This table collects the calculated work function, surface energy and density of states near the Fermi level of 13 films with (100) faces. Quantum ESPRESSO 7.5 serves for all calculations, which use PBEsol.

<table>
<tr><th>crystal</th><th>crystal structure</th><th>film</th><th>work function (eV)</th><th>surface energy (J/m²)</th><th>DOS within 0.2 eV of the Fermi level (states/eV per atom)</th></tr>
<tr><td>PdSe2(100)</td><td>Pa-3</td><td>9.3 Å</td><td>4.8</td><td>0.4</td><td>0.408</td></tr>
<tr><td>Hg(100)</td><td>I4/mmm</td><td>13.3 Å</td><td>4.6</td><td>0.4</td><td>0.197</td></tr>
<tr><td>GaIn4Te5(100)</td><td>C2/m</td><td>18.6 Å</td><td>4.3</td><td>0.4</td><td>0.421</td></tr>
<tr><td>Al2Cu(100)</td><td>C2/m</td><td>4.0 Å</td><td>4.4</td><td>1.3</td><td>0.441</td></tr>
<tr><td>PdPtGe2(100)</td><td>Pmn2_1</td><td>7.3 Å</td><td>4.7</td><td>1.4</td><td>0.415</td></tr>
<tr><td>Pt2SiGe(100)</td><td>Pmn2_1</td><td>7.3 Å</td><td>4.9</td><td>1.5</td><td>0.397</td></tr>
<tr><td>Al2CoCu(100)</td><td>Pmn2_1</td><td>6.2 Å</td><td>4.8</td><td>1.7</td><td>0.697</td></tr>
<tr><td>Ni2SiGe(100)</td><td>Pmn2_1</td><td>6.7 Å</td><td>4.7</td><td>1.9</td><td>0.423</td></tr>
<tr><td>Ni3Ru(100)</td><td>Pmmn</td><td>4.1 Å</td><td>5.3</td><td>2.3</td><td>1.769</td></tr>
<tr><td>CoNiPt(100)</td><td>P4/nmm</td><td>6.6 Å</td><td>4.8</td><td>2.5</td><td>1.355</td></tr>
<tr><td>ZrSi(100)</td><td>Pnma</td><td>10.4 Å</td><td>2.7</td><td>2.6</td><td>0.544</td></tr>
<tr><td>RhIr3(100)</td><td>I4/mmm</td><td>7.6 Å</td><td>5.6</td><td>3.3</td><td>1.570</td></tr>
<tr><td>TaMoN(100)</td><td>P4/nmm</td><td>6.1 Å</td><td>3.9</td><td>3.4</td><td>0.685</td></tr>
</table>

The surface energy and the density of states near the Fermi level follow a common trend: where the surface energy is higher, the density of states near the Fermi level is usually higher too. The trend does not hold for TaMoN(100) and Ni3Ru(100). Although the surface energy of TaMoN(100) is higher (3.4 J/m² against 2.3 J/m²), its density of states near the Fermi level is lower (0.685 states/eV per atom against 1.769 states/eV per atom). Pt2SiGe(100) and GaIn4Te5(100) form another exception. Pt2SiGe(100) has the higher surface energy (1.5 J/m² versus 0.4 J/m²), yet its density of states near the Fermi level is lower (0.397 states/eV per atom versus 0.421 states/eV per atom).